Here we look at 6 crystals of space group P4_2/mnm. Their lattice parameter c and band gap, as listed below, are results of calculations with rSCAN, performed in VASP. The mean atomic mass given in the table is not a result of the calculations. It follows directly from the chemical formula.

| crystal | c (Å) | band gap (eV) | mean atomic mass (u) |
|---|---|---|---|
| TaO2 | 2.8623 | 0.000 | 70.98 |
| ZnSe | 4.0277 | 1.984 | 72.18 |
| GeO2 | 2.8859 | 2.292 | 34.88 |
| ZnO | 3.2544 | 1.211 | 40.69 |
| BeO | 2.6789 | 8.118 | 12.51 |
| TiO2 | 2.9601 | 2.185 | 26.62 |

The band gap ranges from 0.000 eV for TaO2 to 8.118 eV for BeO. Broadly speaking, the band gap decreases as the mean atomic mass increases in this set, so that a higher mean atomic mass generally means a smaller band gap. The tendency does not hold for every pair. Compare ZnSe and TaO2: ZnSe has the higher mean atomic mass (72.18 u against 70.98 u), while its band gap is larger (1.984 eV against 0.000 eV).